Calculated Fermi velocity, mean nearest-neighbour distance and Poisson's ratio for crystals that contain hafnium

We calculated the Fermi velocity, mean nearest-neighbour distance and Poisson's ratio for 8 crystals that contain hafnium, using r2SCAN in GPAW, and collected the results in the table that follows.

```
crystal           mean Fermi velocity (×10⁵ m/s)  mean nearest-neighbour distance (Å)  Poisson's ratio
HfAl (P4/mmm)                               5.64                               2.9669             0.25
HfTaC2 (P4/mmm)                             8.47                               2.2684             0.20
ZrHf (R-3m)                                 4.53                               3.1865             0.32
HfTaSi2 (P4/mmm)                            5.38                               2.6136             0.30
HfC (NiAs type)                             5.01                               2.3694             0.23
HfTaB2 (P4/mmm)                             8.26                               2.3476             0.24
HfB (rock salt)                             7.22                               2.4181             0.28
HfIr (P4/mmm)                               5.18                               2.8399             0.36
```

If you run down the column, HfIr has the highest Poisson's ratio at 0.36, and HfTaC2 has the lowest at 0.20. The Poisson's ratio and the mean nearest-neighbour distance go the same way on the whole, in that the higher the one, the larger the other, as a rule rather than without fail. The tendency does not hold for every pair. HfTaSi2 has the higher Poisson's ratio (0.30 against 0.25 for HfAl), yet its mean nearest-neighbour distance of 2.6136 Å is smaller than that of HfAl, at 2.9669 Å.